# Computed density of states near the Fermi level and Fermi velocity for a set of crystals that contain silver

For 10 crystals that contain silver, the density of states near the Fermi level and Fermi velocity were calculated with PBE. The program used was VASP. The table below shows the results. The mean atomic mass in the table is not a result of the calculations. It follows directly from the chemical formula.

\begin{tabular}{lrrrr}
\hline
crystal & structure & DOS within 0.2 eV of the Fermi level (states/eV per atom) & mean atomic mass (u) & mean Fermi velocity (×10⁵ m/s) \\
\hline
Ni2AgAu & C2/m & 1.169 & 105.56 & 2.80 \\
ZrNbAg2 & Amm2 & 0.998 & 99.97 & 2.98 \\
Ag2AuRu & Pmm2 & 0.731 & 128.44 & 3.57 \\
AgW2 & Fmmm & 0.724 & 158.52 & 4.98 \\
TiAl2Ag & R3m & 0.687 & 52.43 & 2.90 \\
YAg3 & Fm-3m & 0.603 & 103.13 & 6.04 \\
AgPt & R-3m & 0.414 & 151.48 & 8.23 \\
AlNiAg & I4mm & 0.398 & 64.52 & 7.15 \\
LiAg3 & I4/mmm & 0.298 & 82.64 & 10.65 \\
Al2CuAg & Imm2 & 0.256 & 56.34 & 9.08 \\
\hline
\end{tabular}

The table shows a tendency for the density of states near the Fermi level to decrease as the Fermi velocity increases. Some crystals do not fit this tendency. The tendency does not hold for Ag2AuRu and TiAl2Ag. For Ag2AuRu, the Fermi velocity is 3.57 ×10⁵ m/s and the density of states near the Fermi level is 0.731 states/eV per atom. For TiAl2Ag, they are 2.90 ×10⁵ m/s and 0.687 states/eV per atom. So Ag2AuRu has the higher Fermi velocity but the higher density of states near the Fermi level. Among these crystals, the density of states near the Fermi level ranges from 0.256 states/eV per atom for Al2CuAg to 1.169 states/eV per atom for Ni2AgAu. The 3 crystals that contain aluminium have a mean density of states near the Fermi level of 0.447 states/eV per atom. The mean for the other crystals is 0.705 states/eV per atom.